Sheets that contain sulfur: effective electron mass and ionisation energy

For 11 sheets that contain sulfur the table gives effective electron mass and ionisation energy, each value calculated at the LDA level with SIESTA. Before any of this, the structures had been relaxed with a different method, PBE+D3(BJ).

```
crystal            form  electron mass (mₑ)  ionisation energy (eV)
Hf2TiSnS8  single layer                0.33                   6.373
SnSeS      single layer                0.33                   6.383
Hf4TiS10       2 layers                0.56                   6.352
HfS2           5 layers                0.43                   6.306
Pd3P2S8        3 layers                1.63                   6.229
GaS            2 layers                0.55                   5.978
MoSeS          2 layers                0.53                   4.764
In4Se3S    single layer                0.19                   6.215
WSeS       single layer                0.37                   5.687
In2SeS         2 layers                0.18                   5.903
W3MoS8     single layer                0.40                   5.991
```

In this table the effective electron mass and the ionisation energy don't show any clear relation to each other. SnSeS comes out with the highest ionisation energy in the table, 6.383 eV, while MoSeS has the lowest, 4.764 eV.